# Results for crystals of space group P31m: formation energy, volume per atom and band gap

Listed below are the formation energy, volume per atom and band gap of 10 crystals of space group P31m, as calculated with r2SCAN in VASP.

\begin{tabular}{lrrr}
\hline
crystal & formation energy (eV/atom) & volume per atom (Å³) & band gap (eV) \\
\hline
In6Sb5N & -0.134 & 30.91 & 0.0 \\
CdHg5Te6 & -0.247 & 35.58 & 0.0 \\
In6P5N & -0.283 & 23.71 & 0.3 \\
In6As5N & -0.290 & 25.83 & 0.0 \\
Ti5SiC6 & -0.580 & 11.71 & 0.0 \\
TaNbC & -0.640 & 13.93 & 0.0 \\
Al6As5N & -0.693 & 20.12 & 1.3 \\
Al2GaAg3S6 & -0.728 & 18.49 & 1.9 \\
Al2InSi3C3N3 & -0.739 & 11.05 & 3.4 \\
Al3GaIn2N6 & -0.916 & 12.21 & 2.0 \\
\hline
\end{tabular}

On the whole, a higher formation energy tends to come with a larger volume per atom. Ti5SiC6 and Al2GaAg3S6 go against this tendency. With a formation energy of −0.580 eV/atom, Ti5SiC6 is above Al2GaAg3S6 (−0.728 eV/atom), while the volume per atom of Ti5SiC6, 11.71 Å³, is smaller than that of Al2GaAg3S6, 18.49 Å³.

The volume per atom increases step by step through the series In6P5N 23.71 Å³, In6As5N 25.83 Å³, In6Sb5N 30.91 Å³. CdHg5Te6 has the largest volume per atom of all entries (35.58 Å³), while Al2InSi3C3N3 has the smallest (11.05 Å³). Splitting the table helps here: the 3 crystals that contain carbon have an average volume per atom of 12.23 Å³, the other crystals one of 23.84 Å³.